## Computed net spin moment per atom, degree of spin polarisation near the Fermi level and density of states near the Fermi level for crystals that contain iron

For 7 crystals that contain iron we calculated the net spin moment per atom, degree of spin polarisation near the Fermi level and density of states near the Fermi level with MS2, using VASP 6.6.1. The results are collected in the table below. Keep in mind that the geometries come from an earlier relaxation with PBEsol.

```
crystal    structure  net moment per atom (μB)  degree of spin polarisation (%)  DOS within 0.2 eV of the Fermi level (states/eV per atom)
FeMoB          P-62m                       0.4                            14.10                                                        0.4
FeCoB2        Pmn2_1                       0.3                            37.96                                                        0.4
Fe3Pb2          R-3m                       1.4                            19.35                                                        0.4
MnFe2CoB2         Cm                       0.9                            15.53                                                        0.6
MnFePt6       P4/mmm                       1.1                             8.83                                                        0.7
FeNi            R-3m                       1.7                            64.40                                                        0.8
FePt       CsCl type                       1.7                            71.89                                                        0.9
```

Group the rows into the 3 crystals that contain boron and the rest. The first group has a mean density of states near the Fermi level of 0.5 states/eV per atom, the second a mean of 0.7 states/eV per atom. Sorting by net spin moment per atom and by density of states near the Fermi level gives broadly similar orders, since crystals with a larger net spin moment per atom tend to have a higher density of states near the Fermi level. When Fe3Pb2 and MnFe2CoB2 are compared, the tendency is reversed: Fe3Pb2 has the larger net spin moment per atom, 1.4 μB against 0.9 μB, yet its density of states near the Fermi level is lower, 0.4 states/eV per atom against 0.6 states/eV per atom.